Each of the 6 crystals of space group C2/m in the table has been treated with r2SCAN in the unnamed code, and the lattice parameter a, minimum optical phonon frequency and density given there are the results of these calculations.

```
crystal	a (Å)	min. optical phonon at Γ (cm⁻¹)	density (g/cm³)
Lu2ScAlO6	9.27	-61.7	7.77
Al2O3	11.81	197.3	3.62
In2O3	12.12	46.0	6.99
Ga2O3	12.26	111.3	5.93
Si	13.84	96.4	2.23
Ge	14.43	58.0	5.07
```

Broadly speaking, minimum optical phonon frequency and density move in opposite directions: the crystals whose minimum optical phonon frequency is higher mostly show a lower density. A comparison of Al2O3 with Si runs the other way. With 197.3 cm⁻¹ against 96.4 cm⁻¹, the minimum optical phonon frequency of Al2O3 is higher, while its density, 3.62 g/cm³ against 2.23 g/cm³, is higher. The highest minimum optical phonon frequency in the table, 197.3 cm⁻¹, belongs to Al2O3, whereas Lu2ScAlO6 has the lowest, -61.7 cm⁻¹. A clear trend appears in Al2O3 197.3 cm⁻¹, Ga2O3 111.3 cm⁻¹, In2O3 46.0 cm⁻¹: with each step down the group, the minimum optical phonon frequency decreases.

In the table of phonon frequencies, a negative entry denotes an imaginary frequency. Such a mode indicates that the structure is not stable in the form considered here.